# Band gaps of crystals that contain potassium

The entries in the table are the band gaps of 18 crystals that contain potassium, computed with WC in GPAW 26.7.0. These calculations start from structures relaxed with r2SCAN, not with the method used for the properties themselves. Unlike the other columns, the mean atomic mass needs no calculation. It is fixed by the formula alone.

```
crystal                   band gap (eV)  mean atomic mass (u)
KClO3 (Pnma)                       5.63                    25
KIO3 (P6_3)                        4.44                    43
KNaSb2O6 (R3)                      2.87                    40
K3NbO8 (I-42m)                     2.79                    28
K2S (antifluorite)                 2.34                    37
K2SnPbF6 (P4/mmm)                  2.01                    52
KLaSn2O6 (I-42m)                   1.70                    51
KNiF3 (cubic perovskite)           1.40                    31
K2PdCl4 (P4/mmm)                   1.39                    47
KNiPS4 (P4_2/mnm)                  0.87                    37
K3AuSi3Ge (Pmn2_1)                 0.83                    59
K3AuSi4 (Pmmn)                     0.78                    53
K6Au2Si3Ge5 (Pm)                   0.64                    67
K2CuCl4 (P4/mmm)                   0.20                    41
KAsTe2 (P4/mbm)                    0.00                    92
KAg2BN2 (I4/mmm)                   0.00                    49
KPbP (Imma)                        0.00                    92
K2PbP3 (R-3m)                      0.00                    63
```

Crystals with a higher mean atomic mass tend to have a smaller band gap, although the trend is not without exceptions. The trend does not hold for KIO3 and KNiF3. With 43 u, KIO3 has the higher mean atomic mass (against 31 u for KNiF3), but its band gap is larger: 4.44 eV against 1.40 eV. If we separate the 5 crystals that contain oxygen from the others, their mean band gap is 3.49 eV against 0.80 eV. Compared with measurements, WC usually underestimates band gaps.